### Volume per atom and lattice parameter c computed for crystals with the rutile structure

For 12 crystals with the rutile structure, volume per atom and lattice parameter c were calculated with LDA using VASP. The results are given below.

```
crystal,volume per atom (Å³),c (Å)
SiSe2,20.55,3.5857
IrSe2,20.20,3.8907
PdCl2,19.76,3.6792
RuSe2,19.49,3.8051
SrH2,18.61,3.9537
SiS2,16.84,3.3273
NiCl2,16.69,3.4106
Ti2N,11.80,2.9846
TaO2,11.49,2.8485
OsO2,10.47,3.1823
RuO2,10.07,3.0786
CuH2,6.98,2.3857
```

The data show a tendency for a larger lattice parameter c to go with a larger volume per atom. Compare SrH2 (lattice parameter c 3.9537 Å, volume per atom 18.61 Å³) with SiSe2 (lattice parameter c 3.5857 Å, volume per atom 20.55 Å³). Here the crystal with the larger lattice parameter c has the smaller volume per atom.

Another exception occurs for OsO2 relative to Ti2N. Lattice parameter c: 3.1823 Å for OsO2, 2.9846 Å for Ti2N, so the lattice parameter c of OsO2 is larger. Volume per atom: 10.47 Å³ for OsO2, 11.80 Å³ for Ti2N, so the volume per atom of OsO2 is smaller. Of all entries, SrH2 has the largest lattice parameter c, 3.9537 Å, and CuH2 the smallest, 2.3857 Å.